Computed distance to the site's neighbours and change in volume per atom across point defects in crystals that contain arsenic

The distance to the site's neighbours and change in volume per atom of 11 point defects in crystals that contain arsenic follow, all computed in UPET with PET-OMat-S+D3(BJ).

<table>
<tr><th>crystal</th><th>crystal structure</th><th>defect</th><th>mean distance to neighbours (Å)</th><th>change in volume (%)</th></tr>
<tr><td>In5As4P</td><td>Cm</td><td>20% Zn</td><td>2.43</td><td>−5.5</td></tr>
<tr><td>Al3BSb2As2</td><td>Pmm2</td><td>Si-doped, cell of 32 atoms</td><td>2.57</td><td>2.2</td></tr>
<tr><td>AlGaSbAs</td><td>P3m1</td><td>25% O</td><td>2.30</td><td>−3.7</td></tr>
<tr><td>Al5B2As5P2</td><td>R3m</td><td>Si-doped, cell of 42 atoms</td><td>2.34</td><td>−0.6</td></tr>
<tr><td>Ga3As2P</td><td>P3m1</td><td>Ge-doped, cell of 36 atoms</td><td>2.42</td><td>0.9</td></tr>
<tr><td>OsAs2</td><td>Pnnm</td><td>C-doped, cell of 24 atoms</td><td>2.33</td><td>−1.4</td></tr>
<tr><td>Li4Zn4As3P</td><td>P-43m</td><td>Si-doped, cell of 24 atoms</td><td>2.47</td><td>−0.4</td></tr>
<tr><td>CsRbSiAs2</td><td>Ima2</td><td>Sn-doped, cell of 30 atoms</td><td>2.62</td><td>2.3</td></tr>
<tr><td>In4As3P</td><td>P-43m</td><td>Se-doped, cell of 32 atoms</td><td>2.76</td><td>1.3</td></tr>
<tr><td>Al4AsP3</td><td>Pm</td><td>12.5% Ge</td><td>2.39</td><td>0.0</td></tr>
<tr><td>Al4Ga2As3P3</td><td>P3m1</td><td>Hg-doped, cell of 48 atoms</td><td>2.51</td><td>0.9</td></tr>
</table>

A larger change in volume per atom mostly goes with a larger distance to the site's neighbours. Exceptions exist, among them Si-doped Al5B2As5P2 and In5As4P with 20% Zn. The change in volume per atom of Si-doped Al5B2As5P2 is larger (−0.6 % versus −5.5 %), while its distance to the site's neighbours is smaller (2.34 Å versus 2.43 Å). Of all entries, Sn-doped CsRbSiAs2 has the largest change in volume per atom, 2.3 %, and In5As4P with 20% Zn the smallest, −5.5 %.